Elastic constant C12, birefringence and refractive index of crystals of space group P4/mmm that contain oxygen

For 10 crystals of space group P4/mmm that contain oxygen, the elastic constant C12, birefringence and refractive index given below were obtained from PBE calculations performed with VASP.

| crystal | C12 (GPa) | birefringence, extraordinary less ordinary index | long-wavelength refractive index |
|---|---|---|---|
| HfAl2GeO6 | 128.7 | −0.15 | 2.6 |
| HfAl2SnO6 | 148.4 | −0.18 | 2.6 |
| LaGa2BiO6 | 115.9 | −0.06 | 2.6 |
| LiLaTi2O6 | 87.0 | −0.03 | 2.5 |
| HfAl2PbO6 | 153.8 | −0.17 | 2.5 |
| NaLiTa2O6 | 72.3 | 0.00 | 2.3 |
| BaHfAl2O6 | 166.2 | −0.17 | 2.3 |
| LaLuGa2O6 | 125.7 | 0.00 | 2.2 |
| Yb2SO | 57.3 | −0.03 | 2.2 |
| NaLaHf2O6 | 64.6 | −0.05 | 2.1 |

Among the crystals considered, BaHfAl2O6 has the highest elastic constant C12 (166.2 GPa) and Yb2SO the lowest (57.3 GPa). In general, a higher elastic constant C12 is accompanied by a lower birefringence. An exception is LaLuGa2O6: its elastic constant C12 (125.7 GPa) is higher than that of NaLaHf2O6 (64.6 GPa), yet its birefringence (0.00) is higher than that of NaLaHf2O6 (-0.05). A further exception is found for NaLiTa2O6 and Yb2SO. Although NaLiTa2O6 has the higher elastic constant C12 (72.3 GPa against 57.3 GPa), its birefringence is higher than that of Yb2SO (0.00 against -0.03). The mean elastic constant C12 is 149.3 GPa for the 4 crystals that contain aluminium and 87.1 GPa for the rest of the set.